I calculated lattice parameter c, density of states near the Fermi level and maximum zone-centre phonon frequency without LO shift for 7 crystals of space group P4_2/mnm with PBEsol, using VASP. The results are collected in the table below.

```
crystal  c (Å)  DOS within 0.2 eV of the Fermi level (states/eV per atom)  max. phonon at Γ, no LO shift (cm⁻¹)
TiSe2    3.466                                                      0.216                                   322
PdF2     3.459                                                      0.766                                   391
TiS2     3.338                                                      0.137                                   402
WSe2     3.314                                                      0.616                                   294
WS2      3.171                                                      0.523                                   491
CuO      2.983                                                      1.013                                   540
NiO      2.825                                                      1.097                                   579
```

As a rule, the density of states near the Fermi level is lower where the lattice parameter c is larger, though not in every case. PdF2 and WS2 are an exception. PdF2 has the larger lattice parameter c (3.459 Å against 3.171 Å). Yet its density of states near the Fermi level is higher, at 0.766 states/eV per atom against 0.523 states/eV per atom.